# Computed volume per atom and minimum optical phonon frequency for a set of crystals that contain tin

In the table, 12 crystals that contain tin are listed together with their volume per atom and minimum optical phonon frequency, obtained from MACE-MPA-0 calculations performed in MACE 0.3.16.

| crystal | volume per atom (Å³) | min. optical phonon at Γ (cm⁻¹) |
|---|---|---|
| Ca2ZrSnO6 (Fm-3m) | 13.9 | -229.6 |
| SnSiO4 (Fmmm) | 23.3 | -171.9 |
| LaTaSn2O6 (C2/m) | 15.9 | -78.4 |
| Ge2Sn2Pb3C3 (P3m1) | 22.2 | 11.7 |
| Ni3Au3Sn2 (Amm2) | 16.5 | 16.0 |
| AgAu3Sn4 (Pmma) | 23.9 | 17.2 |
| Si5Sn2Pb (Cm) | 26.1 | 46.0 |
| InSn (NiAs type) | 29.7 | 62.0 |
| PdSnSe (P2_13) | 21.9 | 64.5 |
| NiCu5Sn2 (Pmm2) | 14.1 | 85.6 |
| AgPd2Sn (F-43m) | 17.4 | 108.1 |
| Si3SnO8 (Pmmm) | 9.2 | 141.7 |

The minimum optical phonon frequencies and volumes per atom in the table show no consistent connection. It should be noted that the negative values in the phonon table represent imaginary frequencies. These indicate that the structure, as given, is not stable.